This entry covers 14 crystals of space group C2/m. Their maximum zone-centre phonon frequencies without LO shift were calculated with PET-OMAD-S, using UPET 0.3.1. The mean atomic mass is given for reference. It follows from the formula alone.

\begin{tabular}{lrr}
\hline
crystal & max. phonon at Γ, no LO shift (cm⁻¹) & mean atomic mass (u) \\
\hline
Ge5Sn2Te7 & 144.96 & 107 \\
Pt2RhTe6 & 208.42 & 140 \\
Ca6MgAu & 226.93 & 58 \\
W6Mo & 227.85 & 171 \\
Tl2BiSbS4 & 238.05 & 108 \\
Al3Sn & 302.27 & 50 \\
TiNbAl6 & 335.65 & 38 \\
TaW3Si8 & 407.80 & 80 \\
Ti4Fe2O & 620.44 & 46 \\
LaSc6AlN8 & 650.93 & 34 \\
Ta2Nb4C3 & 661.57 & 86 \\
Ti2V2CN & 794.40 & 37 \\
HfMoN2O2 & 928.51 & 56 \\
Y2C3N6 & 2085.20 & 27 \\
\hline
\end{tabular}

The maximum zone-centre phonon frequency without LO shift tends to fall as the mean atomic mass rises. Some crystals do not follow this. Ta2Nb4C3 and Al3Sn do not fit the tendency. The mean atomic mass is 86 u for Ta2Nb4C3 and 50 u for Al3Sn. The maximum zone-centre phonon frequency without LO shift is 661.57 cm⁻¹ for Ta2Nb4C3 and 302.27 cm⁻¹ for Al3Sn, so the maximum zone-centre phonon frequency without LO shift of Ta2Nb4C3 is higher. The mean maximum zone-centre phonon frequency without LO shift is 1180.39 cm⁻¹ for the 3 crystals that contain carbon. It is 390.16 cm⁻¹ for the remaining ones.